**Computed volume per atom, Poisson's ratio and bulk modulus for crystals of four elements**

The entries in the table are the volume per atom, Poisson's ratio and bulk modulus of 14 crystals of four elements, computed with PET-OMat-S in UPET.

| crystal | volume per atom (Å³) | Poisson's ratio | bulk modulus (GPa) |
|---|---|---|---|
| Cd2HgSe2S (Imm2) | 28.9 | 0.3532 | 45.6 |
| Cd3Hg3TeS5 (P3m1) | 28.1 | 0.3518 | 46.7 |
| FeRuSb2O6 (R3) | 13.3 | 0.3620 | 49.2 |
| Mg2InCuS4 (I-42m) | 22.4 | 0.3332 | 59.6 |
| Y2MgNiAg (Cmmm) | 22.5 | 0.3428 | 60.4 |
| MoGeSnC (Pmm2) | 19.4 | 0.3784 | 89.6 |
| Al8Ag3Au4Pt (P1) | 17.3 | 0.3720 | 96.1 |
| MnFe3Co2Pt2 (Pmmm) | 12.9 | 0.2454 | 117.7 |
| TiAgRuW (P4mm) | 16.3 | 0.3214 | 147.1 |
| CoCuPdPt (Pmmm) | 13.6 | 0.3303 | 161.3 |
| YScIn2N4 (P4mm) | 13.2 | 0.2449 | 163.8 |
| TiTa2VO8 (P2/m) | 11.7 | 0.3023 | 178.7 |
| Al6NiPtRh4 (P4/mmm) | 13.5 | 0.3357 | 181.9 |
| Hf2NbCN2 (P-3m1) | 11.7 | 0.2510 | 255.2 |

- The Poisson's ratio ranges from 0.2449 for YScIn2N4 to 0.3784 for MoGeSnC.
- On the whole, the volume per atom is larger where the Poisson's ratio is higher.
- The trend does not hold for FeRuSb2O6 and Mg2InCuS4. With 0.3620, FeRuSb2O6 has the higher Poisson's ratio (against 0.3332 for Mg2InCuS4), but its volume per atom is smaller: 13.3 Å³ against 22.4 Å³.
- A further exception is found for MoGeSnC and Cd2HgSe2S. The Poisson's ratio of MoGeSnC is higher (0.3784 against 0.3532), yet its volume per atom is smaller (19.4 Å³ against 28.9 Å³).